For this sheet I ran PBE+U calculations in VASP on 10 crystals that contain sodium. The table gives the resulting maximum atomic spin moment, formation energy and volume per atom.

```
crystal     structure  max. spin moment of an atom (μB)  formation energy (eV/atom)  volume per atom (Å³)
Na3GdBr6       P2_1/c                              6.86                       -2.01                 31.41
Na3V2SbO6        C2/m                              2.62                       -2.10                 11.91
NaCoAg2O3    P4_2/mnm                              1.92                       -0.90                 14.35
KNa4MnO4       Pmn2_1                              3.76                       -1.66                 15.21
Na2TaVO6       P4/mmm                              0.00                       -2.63                 11.78
Na2Ni2O3F2         C2                              2.05                       -1.60                 14.89
NaCrAs2O7        P2_1                              2.93                       -1.95                 13.63
Na4CoAuO5        Cmcm                              2.97                       -1.47                 13.51
CsNa7Fe2O6       C2/m                              3.68                       -1.54                 17.00
KNa4CoO4       Pmn2_1                              2.96                       -1.52                 14.99
```

In most cases, the crystal with the larger volume per atom also has the larger maximum atomic spin moment. Not every pair follows this. For Na2Ni2O3F2 the volume per atom is 14.89 Å³ and for Na4CoAuO5 it is 13.51 Å³, so Na2Ni2O3F2 has the larger volume per atom, yet the maximum atomic spin moment of Na2Ni2O3F2, 2.05 μB, is smaller than that of Na4CoAuO5, 2.97 μB. Likewise, NaCoAg2O3 has a larger volume per atom than Na3V2SbO6 (14.35 Å³ against 11.91 Å³), but I find its maximum atomic spin moment to be smaller: 1.92 μB against 2.62 μB. Among these crystals, the maximum atomic spin moment of Na3GdBr6 is largest, at 6.86 μB, while that of Na2TaVO6 is smallest, at 0.00 μB.